For each of the 7 crystals that contain iodine below, the elastic constant C44 and Young's modulus were calculated with rev-vdW-DF2, using Quantum ESPRESSO 7.5.

```
crystal,structure,C44 (GPa),Young's modulus (GPa)
La2GeI2,R-3m,10,35
AuI,P4_2/ncm,8,18
SnIBr,P3m1,7,20
HgI2,P4_2/nmc,7,15
PbIBr,P3m1,6,18
PI3,P6_3,6,16
SnI4,P-43m,5,9
```

La2GeI2 has the highest elastic constant C44 in the table, at 10 GPa, while SnI4 has the lowest, at 5 GPa. Where the Young's modulus is higher, the elastic constant C44 is usually higher too, although the relation is not strict. PbIBr and HgI2 run against this trend. The Young's modulus of PbIBr is higher (18 GPa versus 15 GPa), while its elastic constant C44 is lower (6 GPa versus 7 GPa).